Calculated with HSE06 in the unnamed plane-wave code, the minimum direct gap, ionisation energy and electron affinity of 17 films that contain tellurium are collected in the table below.

| crystal | crystal structure | film | minimum direct gap (eV) | ionisation energy (eV) | electron affinity (eV) |
|---|---|---|---|---|---|
| Sr5TeSe4(100) | I4/m | 14.9 Å | 3.01 | 4.92 | 2.06 |
| TeO2(100) | P4_12_12 | 9.7 Å | 4.06 | 6.42 | 2.37 |
| Sc6TeO12(10-11) | R-3 | 11.8 Å | 4.76 | 7.19 | 2.45 |
| Pb5Te3Se2(11-20) | R-3m | 4.5 Å | 1.82 | 5.06 | 3.25 |
| ZnCd4Te4Se(100) | I-4m2 | 4.5 Å | 2.57 | 5.86 | 3.29 |
| Sn2Te5(100) | C2/m | 5.8 Å | 1.57 | 4.98 | 3.41 |
| Zn2BeTeSe2(11-20) | P3m1 | 6.0 Å | 2.92 | 6.19 | 3.49 |
| HgZnTe2(110) | I-42d | 6.7 Å | 1.94 | 5.55 | 3.61 |
| Ag2SiTe3(010) | Cmc2_1 | 3.8 Å | 2.24 | 5.65 | 3.61 |
| In2GeTe(110) | I-42d | 9.0 Å | 1.32 | 4.92 | 3.63 |
| GeSn4Te5(100) | I4 | 14.7 Å | 0.93 | 4.55 | 3.64 |
| MgZn2Hg2Te5(100) | I-4m2 | 8.9 Å | 1.73 | 5.53 | 3.80 |
| Ga2GeTe(110) | I-42d | 12.6 Å | 1.31 | 4.94 | 3.82 |
| Sc2TeS2(010) | Immm | 10.1 Å | 2.23 | 5.98 | 3.85 |
| LaBiTeO2(100) | I4mm | 6.1 Å | 0.71 | 4.76 | 4.05 |
| Ag2SnTe2Se(010) | Cmc2_1 | 6.7 Å | 1.67 | 5.80 | 4.13 |
| AuSbTe(110) | C2/c | 8.4 Å | 1.01 | 5.12 | 4.15 |

As a rule, a larger minimum direct gap goes with a smaller electron affinity in this table, though not in every case. Not every pair follows this. For Sc2TeS2(010), the minimum direct gap is larger than for Sn2Te5(100) (2.23 eV against 1.57 eV), but the electron affinity is larger (3.85 eV against 3.41 eV).